Reading a table of maximum atomic spin moment and volume per atom for crystals that contain vanadium

Each row of the table is one of 8 crystals that contain vanadium, and the columns give the maximum atomic spin moment and volume per atom. These values were obtained by calculation with r2SCAN in VASP 6.6.1.

```
crystal              max. spin moment of an atom (μB)  volume per atom (Å³)
Ti3VO8 (C222)                                    0.91                  11.3
VSnO4 (Cmmm)                                     1.02                  11.0
MgV2ZnO6 (Amm2)                                  1.03                  13.9
VPtSi (Pnma)                                     1.08                  14.1
LiV2O4 (spinel)                                  1.42                  10.0
VPd3 (I4/mmm)                                    1.64                  14.5
Li6VBr4Cl4 (I4/mmm)                              2.65                  19.8
CsVI3 (P6_3/mmc)                                 2.67                  40.6
```

For maximum atomic spin moment, the table runs from 0.91 μB for Ti3VO8 up to 2.67 μB for CsVI3. There is a tendency here, though not a strict law. A larger maximum atomic spin moment generally goes with a larger volume per atom.

LiV2O4 and Ti3VO8 run against this tendency. LiV2O4 has the larger maximum atomic spin moment of the two (1.42 μB and 0.91 μB), while its volume per atom is smaller (10.0 Å³ and 11.3 Å³). Splitting the table helps here. Crystals that contain oxygen, 4 in all, average 1.09 μB in maximum atomic spin moment, and the rest average 2.01 μB.